### Crystals of space group C2/m that contain phosphorus: density and band gap

Listed: density and band gap of 7 crystals of space group C2/m that contain phosphorus. All values were calculated with PBE+D3(BJ) in GPAW 26.7.0.

\begin{tabular}{lrr}
\hline
crystal & density (g/cm³) & band gap (eV) \\
\hline
AsPTe3 & 6.236 & 0.18 \\
ZnPTe3 & 5.804 & 0.17 \\
AsPSe3 & 5.254 & 0.25 \\
GeP & 4.361 & 0.30 \\
PSeS & 3.802 & 0.36 \\
P2TeO8 & 3.734 & 1.08 \\
ZnPS3 & 3.312 & 2.05 \\
\hline
\end{tabular}

The density ranges from 3.312 g/cm³ for ZnPS3 to 6.236 g/cm³ for AsPTe3. The band gap and the density tend to move in opposite directions. An exception is AsPTe3: its band gap is larger than that of ZnPTe3 (0.18 eV against 0.17 eV), yet its density is higher (6.236 g/cm³ against 5.804 g/cm³). The 3 crystals that contain tellurium have a mean density of 5.258 g/cm³, the others one of 4.182 g/cm³.